All minimum direct gap and mean nearest-neighbour distance values for the 6 films that contain oxygen below were calculated in SIESTA at the RPBE level.

```
crystal          crystal structure                   film  minimum direct gap (eV)  mean nearest-neighbour distance (Å)
SiO2(100)                   rutile                  4.2 Å                    4.494                                 1.72
GeO2(0001)                  P3_221                  7.7 Å                    2.368                                 1.81
ZnP2O6(001)                   C2/c                  9.5 Å                    2.626                                 1.60
Zr3Hf3S4O8(001)                  –  8 Å, S at the surface                    2.139                                 2.17
Ta2O5(010)                    Cmmm                 19.7 Å                    1.865                                 1.95
TiO2(100)                 P4_2/mnm                 11.5 Å                    2.003                                 1.89
```

At one end of the range stands Zr3Hf3S4O8(001), whose mean nearest-neighbour distance of 2.17 Å is the largest in the table, and at the other end ZnP2O6(001), with 1.60 Å. The minimum direct gap and the mean nearest-neighbour distance tend to move in opposite directions: where the minimum direct gap is larger, the mean nearest-neighbour distance is mostly smaller. SiO2(100) and ZnP2O6(001) go against this: SiO2(100) has the larger minimum direct gap of the two (4.494 eV against 2.626 eV), yet its mean nearest-neighbour distance is larger (1.72 Å against 1.60 Å).